This entry lists 7 crystals of space group R-3m together with their formation energy, minimum optical phonon frequency, elastic constant C13 and elastic constant C33, which I obtained from rev-vdW-DF2 calculations in CP2K.

| crystal | formation energy (eV/atom) | min. optical phonon at Γ (cm⁻¹) | C13 (GPa) | C33 (GPa) |
|---|---|---|---|---|
| Ga2Te2Se | −0.291 | −87 | 27.94 | 45 |
| CsSr4 | 0.061 | 18 | 1.94 | 21 |
| Hf3TiTe8 | −0.823 | 27 | 12.11 | 37 |
| Sc2Te2Se | −1.471 | 50 | 12.36 | 44 |
| YGaN2 | −0.975 | 68 | 90.28 | 323 |
| ScInN2 | −0.991 | 127 | 93.54 | 344 |
| YAlN2 | −1.489 | 159 | 86.62 | 407 |

I see the elastic constant C13 and the elastic constant C33 rising together in most cases: a crystal with a higher elastic constant C13 usually has a higher elastic constant C33. Compare YGaN2 with YAlN2: the first has the higher elastic constant C13 (90.28 GPa against 86.62 GPa) and still the lower elastic constant C33 (323 GPa against 407 GPa). Averaged over the 3 crystals that contain nitrogen, the elastic constant C33 is 358 GPa. For the rest it is 37 GPa. A negative value in this table of phonon frequencies stands for an imaginary frequency. I take that to mean the structure is not stable in this form.